We calculated the densities of states near the Fermi level of 14 crystals of four elements with PBE, running Quantum ESPRESSO, and the values are set out in the table below. The crystal structures had been relaxed beforehand with PBEsol. The mean atomic mass listed in the table followed from the formula alone, not from the calculations.

```
crystal               mean atomic mass (u)  DOS within 0.2 eV of the Fermi level (states/eV per atom)
Ge4Sn2Pb3C (R3m)                       116                                                       0.18
Hf2Ti2WC5 (R3m)                         70                                                       0.23
PdPt2RuGe4 (Pm)                        111                                                       0.25
AlCo2CuO4 (C2/m)                        34                                                       0.30
ZrTi2WC4 (I-4m2)                        52                                                       0.32
Ca2MgOsO6 (Fm-3m)                       39                                                       0.34
ZrHfTiN3 (P3m1)                         60                                                       0.34
NbSi4Ge2C3 (P3m1)                       39                                                       0.38
AlGaIrRu (P4mm)                         97                                                       0.39
Zr2ZnNiGe2 (Immm)                       75                                                       0.41
HfTi2N2O (I4mm)                         53                                                       0.47
BaCu2AsP (I4mm)                         74                                                       0.48
Ti2Ta2NbRu5 (P4/mmm)                   106                                                       0.62
Al3CoNiRh (P3m1)                        50                                                       0.64
```

Across these crystals, the mean atomic mass did not follow the density of states near the Fermi level in any recognisable way. Averaged over the 4 crystals that contain carbon, the density of states near the Fermi level came to 0.28 states/eV per atom, against 0.42 states/eV per atom for the remaining crystals. The values of the density of states near the Fermi level spanned the range between Ge4Sn2Pb3C, with 0.18 states/eV per atom, and Al3CoNiRh, with 0.64 states/eV per atom.